**Band gaps for crystals that contain silicon**

For this exercise, 13 crystals that contain silicon were calculated with rSCAN in GPAW, and the table gives their band gaps. These calculations start from structures that had already been relaxed with HSE06. The mean atomic mass is not a result of the calculations. It follows directly from the chemical formula.

```
crystal	structure	band gap (eV)	mean atomic mass (u)
ZnCu2SiTe4	I-42m	0.560	91.4
In2CdSiAs4	I-42m	0.569	83.7
GaInCdSiAs4	I-4	0.695	78.1
Ga2CdSiAs4	I-42m	0.783	72.5
SrSiAs2	I-42d	1.162	66.4
CaSiAs2	I-42d	1.244	54.5
ZrHf2SiC4	P3m1	1.339	65.5
SrAu2SiS4	I222	1.480	79.7
MgSiAs2	I-42d	1.508	50.6
Au2SiPbS4	I222	1.833	94.7
Zn2SiSnO6	R3	2.903	37.4
HfZn2SiO6	R3	4.168	43.3
SiO2	P6_3/mmc	6.069	20.0
```

In this set, no crystal has a band gap above that of SiO2 (6.069 eV), and none has one below that of ZnCu2SiTe4 (0.560 eV). Crystals with a higher mean atomic mass mostly have a smaller band gap. Check Au2SiPbS4 and Ga2CdSiAs4 for yourself. Au2SiPbS4 has the higher mean atomic mass (94.7 u, against 72.5 u for Ga2CdSiAs4), yet its band gap (1.833 eV) is larger than that of Ga2CdSiAs4 (0.783 eV). In the series MgSiAs2 1.508 eV, CaSiAs2 1.244 eV, SrSiAs2 1.162 eV, only one element changes, and the band gap decreases every time it is replaced by the next heavier one. If we separate the 3 crystals that contain oxygen from the rest, the mean band gap is 4.380 eV for the first group and 1.117 eV for the second.